**Computed distance to the site's neighbours, density of states near the Fermi level and maximum atomic spin moment of selected rhodium-doped crystals**

For 9 rhodium-doped crystals, the distance to the site's neighbours, density of states near the Fermi level and maximum atomic spin moment were calculated with PBEsol using the unnamed code, and the results are given below.

| crystal | crystal structure | defect | mean distance to neighbours (Å) | DOS within 0.4 eV of the Fermi level (states/eV per atom) | max. spin moment of an atom (μB) |
|---|---|---|---|---|---|
| MnCo2Sn | Heusler | Rh-doped, cell of 32 atoms | 2.615 | 0.44 | 3.183 |
| FeCo2Si | Heusler | Rh-doped, cell of 32 atoms | 2.479 | 1.08 | 2.726 |
| CoNi4Ru3 | P2/m | Rh-doped, cell of 32 atoms | 2.583 | 1.42 | 1.751 |
| Co | fcc | Rh-doped, cell of 27 atoms | 2.500 | 1.14 | 1.723 |
| TaCo4Ir | F-43m | Rh-doped, cell of 24 atoms | 2.399 | 1.37 | 1.311 |
| TiCo | CsCl type | Rh-doped, cell of 32 atoms | 2.602 | 1.13 | 0.841 |
| VO2 | P4_2/mnm | Rh-doped, cell of 24 atoms | 1.993 | 0.50 | 0.785 |
| La2MgCoO6 | R-3 | Rh-doped, cell of 40 atoms | 1.953 | 0.41 | 0.675 |
| TaCo2 | cubic Laves | Rh-doped, cell of 24 atoms | 2.423 | 1.38 | 0.355 |

Crystals with a larger maximum atomic spin moment mostly have a larger distance to the site's neighbours as well. Compared with Rh-doped TiCo, Rh-doped FeCo2Si has a larger maximum atomic spin moment (2.726 μB against 0.841 μB) but a smaller distance to the site's neighbours (2.479 Å against 2.602 Å), which runs against the trend. The maximum atomic spin moment ranges from 0.355 μB for Rh-doped TaCo2 to 3.183 μB for Rh-doped MnCo2Sn.